The table below gives the mean nearest-neighbour distance, density, formation energy and density of states near the Fermi level of 10 crystals of space group Amm2, calculated with PBEsol in VASP 6.6.1.

| crystal | mean nearest-neighbour distance (Å) | density (g/cm³) | formation energy (eV/atom) | DOS within 0.2 eV of the Fermi level (states/eV per atom) |
|---|---|---|---|---|
| Ta2Co5Ir | 2.486 | 14.5 | -0.3302 | 0.88 |
| TiCo4Ir2W | 2.522 | 14.4 | -0.3364 | 0.79 |
| PdPt3Si4 | 2.431 | 11.7 | -0.6636 | 0.14 |
| Mn3Co4Ni | 2.389 | 9.5 | 0.0171 | 1.63 |
| CuAuO4 | 1.940 | 8.2 | 0.0497 | 0.62 |
| Ni3PdSi4 | 2.345 | 6.8 | -0.5355 | 0.28 |
| WSiO5 | 1.815 | 6.0 | -2.1445 | 0.15 |
| Sr2Zr2Te3Se3 | 2.855 | 5.4 | -1.2662 | 0.19 |
| Ca2Zr2Te3Se3 | 2.790 | 4.9 | -1.1399 | 0.19 |
| ZrTeS5 | 2.362 | 3.1 | -0.3956 | 0.41 |

The formation energy and the density of states near the Fermi level tend to rise together: crystals with a higher formation energy mostly show a higher density of states near the Fermi level. This does not hold for PdPt3Si4 and Sr2Zr2Te3Se3. The formation energy of PdPt3Si4 is higher, at -0.6636 eV/atom against -1.2662 eV/atom, but its density of states near the Fermi level is lower, at 0.14 states/eV per atom against 0.19 states/eV per atom. The mean density of states near the Fermi level is 1.10 states/eV per atom for the 3 crystals that contain cobalt, against 0.28 states/eV per atom for the rest.